The table below lists the change in volume per atom and distance to the site's neighbours of 12 antimony-doped crystals that contain oxygen, all calculated with MACE-MPA-0 in MACE 0.3.16.

```
crystal	crystal structure	defect	change in volume (%)	mean distance to neighbours (Å)
PbO2	Pbcn	Sb-doped, cell of 24 atoms	-1.48	2.04
Ba2ZrO4	I4/mmm	Sb-doped, cell of 35 atoms	-0.09	2.04
MgTiB2O6	R-3	Sb-doped, cell of 40 atoms	0.77	2.04
BaSrHfTiO6	I-4	Sb-doped, cell of 40 atoms	1.06	2.01
SiGeO4	C2	Sb-doped, cell of 36 atoms	2.16	2.00
La2SiO5	P2_1/c	Sb-doped, cell of 32 atoms	2.80	2.02
HfTiGe2O8	Cmmm	Sb-doped, cell of 24 atoms	3.40	2.02
Mg5ZnO6	P2/m	Sb-doped, cell of 48 atoms	3.89	2.29
InGaZnO4	R3m	Sb-doped, cell of 28 atoms	4.04	2.22
Al2O3	R-3c	Sb-doped, cell of 40 atoms	4.37	2.23
GeSnO4	Cmmm	Sb-doped, cell of 24 atoms	4.39	2.03
Si3GeO8	P-4	Sb-doped, cell of 24 atoms	5.10	1.96
```

Sorting by change in volume per atom doesn't put the distance to the site's neighbours values in any recognisable order for this table. The mean change in volume per atom is 3.76 % for the 4 crystals that contain germanium and 1.92 % for all the others. The largest change in volume per atom in the table belongs to Sb-doped Si3GeO8 (5.10 %). The smallest belongs to Sb-doped PbO2 (-1.48 %).